Listed are 10 crystals that contain aluminium with their band gaps, as calculated in VASP 6.6.1 with B3LYP. The crystal structures had been relaxed with PBE beforehand. Mean atomic masses were taken from the formulas and were not a result of the calculations.

| crystal | mean atomic mass (u) | band gap (eV) |
|---|---|---|
| AlN (zinc blende) | 20.49 | 5.25 |
| La2YAlO6 (Pm) | 48.97 | 4.97 |
| ScAlN2 (P-4m2) | 24.99 | 3.93 |
| YAl2GaN4 (P3m1) | 33.58 | 3.45 |
| AlCuSiSe4 (I-4) | 62.07 | 3.15 |
| Al3As2P (P3m1) | 43.63 | 2.77 |
| AlIn5P6 (P3m1) | 65.58 | 1.85 |
| Al3BAs4 (Pm) | 48.93 | 1.80 |
| AlIn5N6 (P3m1) | 57.09 | 1.35 |
| AlIn5As6 (P3m1) | 87.55 | 0.70 |

A tendency showed between band gap and mean atomic mass: as one rose, the other mostly fell. AlCuSiSe4 and Al3BAs4 did not fit the tendency. AlCuSiSe4 had the larger band gap, 3.15 eV against 1.80 eV, and still the higher mean atomic mass, 62.07 u against 48.93 u.

The tendency also failed for La2YAlO6 compared with YAl2GaN4: the band gap was 4.97 eV for La2YAlO6 and 3.45 eV for YAl2GaN4, so La2YAlO6 had the larger band gap, but the mean atomic mass of La2YAlO6 (48.97 u) was higher than that of YAl2GaN4 (33.58 u). The 3 crystals that contain indium had a mean band gap of 1.30 eV, the others one of 3.62 eV. The series AlIn5N6 1.35 eV, AlIn5P6 1.85 eV, AlIn5As6 0.70 eV replaced one element by the next in its group, and the band gap changed direction along the way. The largest band gap was found for AlN, at 5.25 eV. The smallest band gap was that of AlIn5As6, at 0.70 eV.